Unnamed-code calculations with r2SCAN+rVV10 give the band gap, density and mean nearest-neighbour distance of the 16 crystals of three elements listed here.

| crystal | structure | band gap (eV) | density (g/cm³) | mean nearest-neighbour distance (Å) |
|---|---|---|---|---|
| NiCu2Pt | P4/mmm | 0.00 | 13.07 | 2.5650 |
| WSeS | P-6m2 | 0.84 | 8.44 | 2.4693 |
| Ta4Te5S3 | Cm | 0.00 | 8.16 | 2.5888 |
| SrPbO2 | Pmc2_1 | 1.72 | 7.79 | 2.3781 |
| NbPtSe4 | P2/m | 0.00 | 7.39 | 2.5464 |
| LiAg3O2 | Ibam | 1.02 | 7.32 | 2.0584 |
| TaPt2S6 | C2/m | 0.00 | 7.03 | 2.4005 |
| NbMoSe4 | Cm | 0.00 | 6.59 | 2.5479 |
| ScInN2 | P-6m2 | 0.62 | 5.58 | 2.1521 |
| Mg3SeO6 | R-3 | 3.39 | 4.08 | 1.8638 |
| Ga2CuS4 | P-3m1 | 0.00 | 4.02 | 2.2729 |
| Na2MoO4 | spinel | 4.87 | 3.73 | 1.9410 |
| Al2PN | P-3m1 | 0.00 | 3.54 | 2.1981 |
| ScBO3 | R-3c | 4.84 | 3.47 | 1.5260 |
| NaLi3F4 | Pm-3m | 8.97 | 2.71 | 2.0933 |
| C4S3Cl4 | P-1 | 1.93 | 2.12 | 1.6569 |

- Crystals with a larger band gap mostly have a smaller mean nearest-neighbour distance.
- WSeS and Al2PN run against this trend. The band gap of WSeS is larger (0.84 eV against 0.00 eV), but its mean nearest-neighbour distance is larger (2.4693 Å against 2.1981 Å).
- Among these crystals, Ta4Te5S3 shows the largest mean nearest-neighbour distance and ScBO3 the smallest, with 2.5888 Å and 1.5260 Å.